Table of densities of states near the Fermi level for crystals with the rock-salt structure

For 20 crystals with the rock-salt structure, the densities of states near the Fermi level were calculated with PBEsol+SOC using Elk. The results are given in the table below. Structural relaxation had been carried out beforehand with PBEsol, and those structures were used without change. The mean atomic mass column was determined from the composition alone and did not depend on the calculations.

| crystal | mean atomic mass (u) | DOS within 0.2 eV of the Fermi level (states/eV per atom) |
|---|---|---|
| YP | 60 | 0.113 |
| HfC | 95 | 0.137 |
| ZrSe | 85 | 0.768 |
| ScBi | 127 | 0.223 |
| VC | 31 | 0.543 |
| TaN | 97 | 0.404 |
| LaSe | 109 | 0.609 |
| NbC | 52 | 0.355 |
| VN | 32 | 0.821 |
| YBi | 149 | 0.191 |
| ScP | 38 | 0.129 |
| SnAs | 97 | 0.311 |
| InSe | 97 | 0.482 |
| HgS | 116 | 0.452 |
| ScN | 29 | 0.030 |
| LaBi | 174 | 0.220 |
| InS | 73 | 0.485 |
| CrN | 33 | 1.224 |
| HfN | 96 | 0.295 |
| TiN | 31 | 0.405 |

Within this table, the mean atomic mass could not be predicted from the density of states near the Fermi level.